## Computed Fermi velocity, lattice parameter a and density of states near the Fermi level of crystals of the CsCl type that contain gold

The table contains 6 crystals of the CsCl type that contain gold together with their Fermi velocity, lattice parameter a and density of states near the Fermi level, which were calculated with r2SCAN+rVV10 in VASP.

\begin{tabular}{lrrr}
\hline
crystal & mean Fermi velocity (×10⁵ m/s) & a (Å) & DOS within 0.2 eV of the Fermi level (states/eV per atom) \\
\hline
MgAu & 13.66 & 3.26 & 0.256 \\
LuAu & 8.06 & 3.48 & 0.444 \\
ZnAu & 15.26 & 3.14 & 0.227 \\
LaAu & 6.12 & 3.75 & 0.794 \\
TiAu & 3.58 & 3.25 & 0.794 \\
CdAu & 15.81 & 3.34 & 0.232 \\
\hline
\end{tabular}

- Crystals with a higher Fermi velocity tended to have a lower density of states near the Fermi level.
- An exception to this was CdAu: its Fermi velocity (15.81 ×10⁵ m/s) was higher than that of ZnAu (15.26 ×10⁵ m/s), but its density of states near the Fermi level (0.232 states/eV per atom) was higher than that of ZnAu (0.227 states/eV per atom).
- At the top end, the Fermi velocity of CdAu was 15.81 ×10⁵ m/s. At the bottom end was TiAu, with a Fermi velocity of 3.58 ×10⁵ m/s.